# Formation energy, mean nearest-neighbour distance and minimum direct gap of crystals of space group R-3

For 20 crystals of space group R-3, we calculated the formation energy, mean nearest-neighbour distance and minimum direct gap with HSE06 in the unnamed code, and the results are gathered in the table below.

| crystal | formation energy (eV/atom) | mean nearest-neighbour distance (Å) | minimum direct gap (eV) |
|---|---|---|---|
| MgZrF6 | -3.88 | 1.990 | 9.2 |
| La2MgHfO6 | -3.44 | 2.128 | 6.4 |
| Sc6TeO12 | -3.22 | 1.991 | 5.6 |
| La2AlInO6 | -2.97 | 2.032 | 6.1 |
| Lu2CdSiO6 | -2.80 | 1.924 | 5.4 |
| HfCdO3 | -2.59 | 2.084 | 4.7 |
| InPF6 | -2.57 | 1.801 | 6.1 |
| ZrCdO3 | -2.56 | 2.085 | 5.0 |
| TiZnO3 | -2.54 | 1.897 | 4.9 |
| Ca2ScBiO6 | -2.47 | 2.125 | 4.3 |
| Y2ZnNiO6 | -2.35 | 1.946 | 3.1 |
| CaGeO3 | -2.30 | 1.959 | 6.2 |
| CaSnO3 | -2.30 | 2.098 | 5.1 |
| ZnSiO3 | -2.26 | 1.811 | 6.2 |
| CaPbO3 | -1.75 | 2.170 | 3.2 |
| In2CdSiO6 | -1.74 | 1.910 | 3.1 |
| ZnGeO3 | -1.64 | 1.894 | 4.6 |
| MgNiO3 | -1.56 | 1.869 | 3.3 |
| CdSnO3 | -1.46 | 2.082 | 2.9 |
| ZnGeS3 | -0.41 | 2.295 | 2.1 |

Crystals with a higher formation energy mostly have a smaller minimum direct gap, although this is a tendency rather than a strict rule. Compare ZnSiO3 with HfCdO3. Although the formation energy of ZnSiO3 (-2.26 eV/atom) is higher than that of HfCdO3 (-2.59 eV/atom), the minimum direct gap of ZnSiO3 (6.2 eV) is larger than that of HfCdO3 (4.7 eV).